Each row of the table is one of 16 films that contain iridium, and the columns give the density of states near the Fermi level, work function and mean nearest-neighbour distance. These values were obtained by calculation with PBEsol in Quantum ESPRESSO.

| crystal | crystal structure | film | DOS within 0.2 eV of the Fermi level (states/eV per atom) | work function (eV) | mean nearest-neighbour distance (Å) |
|---|---|---|---|---|---|
| IrRuO4(010) | – | 10 Å, O at the surface | 0.6 | 5.780 | 1.9366 |
| IrWO4(010) | Cmmm | 10.0 Å | 0.4 | 4.778 | 1.9575 |
| IrS2(001) | Pa-3 | 8.5 Å | 0.5 | 5.052 | 2.2846 |
| NiIrSi2(110) | Pmm2 | 4.5 Å | 0.6 | 5.105 | 2.3281 |
| TiIrSi2(010) | – | 9 Å, Si at the surface | 0.7 | 4.808 | 2.3850 |
| Ti2AlIr2Si3(010) | – | 9 Å, Al at the surface | 0.8 | 4.346 | 2.4024 |
| GaIr3Ge2(001) | – | 9 Å, Ga at the surface | 0.5 | 4.489 | 2.4529 |
| ZrIr2MoSi2(100) | Pmn2_1 | 3.8 Å | 0.9 | 4.551 | 2.4746 |
| IrRu2Ge3(111) | – | 14 Å, Ir at the surface | 0.9 | 5.642 | 2.4777 |
| CuIr(11-20) | WC type | 5.3 Å | 1.0 | 5.142 | 2.4937 |
| AlIr(110) | – | 11 Å, Al at the surface | 0.3 | 5.147 | 2.5387 |
| IrTe2(010) | C2/m | 6.0 Å | 0.6 | 4.980 | 2.5640 |
| CdIr4(10-11) | R-3m | 7.1 Å | 1.2 | 4.934 | 2.6282 |
| Ir3Ru2W5(100) | – | 11 Å, Ru at the surface | 0.8 | 4.871 | 2.6502 |
| AgPt2Ir(010) | – | 8 Å, Ag at the surface | 1.1 | 5.007 | 2.6742 |
| Rh2IrSn(100) | I4/mmm | 5.9 Å | 0.9 | 4.918 | 2.6782 |

The mean nearest-neighbour distance and the work function do not follow each other in any clear way across these crystals. Scanning the work function column, you will find the largest value for IrRuO4(010), at 5.780 eV, and the smallest for Ti2AlIr2Si3(010), at 4.346 eV.

If we take only the crystals that contain ruthenium, there are 3 of them, and their mean work function is 5.431 eV. The remaining ones come to 4.866 eV. A close match in mean nearest-neighbour distance does not mean a close match in work function. With 2.4746 Å and 2.4777 Å, ZrIr2MoSi2(100) and IrRu2Ge3(111) are nearly equal in mean nearest-neighbour distance, yet their work function is 4.551 eV and 5.642 eV.